# Computed Young's modulus, mean nearest-neighbour distance, bulk modulus and minimum direct gap for a set of crystals that contain zirconium

For 6 crystals that contain zirconium, the Young's modulus, mean nearest-neighbour distance, bulk modulus and minimum direct gap were calculated with PBE, using the unnamed plane-wave code. The results are given in the table below.

```
crystal                    Young's modulus (GPa)  mean nearest-neighbour distance (Å)  bulk modulus (GPa)  minimum direct gap (eV)
ZrHfSiGeO8 (I-4)                           235.6                               1.7997                 215                    4.196
ZrO2 (C2/m)                                127.4                               2.0142                 159                    4.581
NaLaZrTiO6 (P2/m)                          235.5                               2.1074                 156                    2.381
BaSrZr2O6 (Pmm2)                           195.6                               2.2310                 141                    3.538
PbZrO3 (cubic perovskite)                  199.5                               2.2666                 156                    2.438
BaZrO3 (cubic perovskite)                  228.8                               2.2887                 150                    3.404
```

- Of the crystals in the table, BaZrO3 has the largest mean nearest-neighbour distance, at 2.2887 Å, and ZrHfSiGeO8 has the smallest, at 1.7997 Å.
- The bulk modulus and the mean nearest-neighbour distance mostly move in opposite directions. A crystal with a higher bulk modulus usually has a smaller mean nearest-neighbour distance.
- Compare PbZrO3 and BaSrZr2O6: the bulk modulus is higher for PbZrO3 (156 GPa as opposed to 141 GPa), yet the mean nearest-neighbour distance of PbZrO3 is larger, at 2.2666 Å against 2.2310 Å.

Not all of these crystals are known to be makeable. Some exist only on paper, and calculations of this kind do not settle the question.